Computed band gap and lattice parameter a in crystals of space group P6_422

This table holds the band gap and lattice parameter a of 9 crystals of space group P6_422. All values were computed in CP2K 2026.2 at the PBE level.

```
crystal  band gap (eV)   a (Å)
HfO2             4.518  6.1373
TiO2             3.293  5.7553
GeO2             2.833  5.4228
SnO2             1.698  6.0263
WSn2             0.000  5.2966
WSi2             0.000  4.6076
NbSi2            0.000  4.8172
VSi2             0.000  4.5611
TaSi2            0.000  4.7969
```

No crystal here has a lattice parameter a above that of HfO2, which is 6.1373 Å, and none has one below that of VSi2, which is 4.5611 Å. As a tendency, the crystals with the larger band gaps are also those with the larger lattice parameters a, with some exceptions. This does not hold for TiO2 against SnO2. With 3.293 eV its band gap is larger than the 1.698 eV of SnO2, but its lattice parameter a is smaller: 5.7553 Å compared with 6.0263 Å. Taking only the 4 crystals that contain silicon, the mean lattice parameter a comes to 4.6957 Å, against 5.7277 Å for the remaining ones.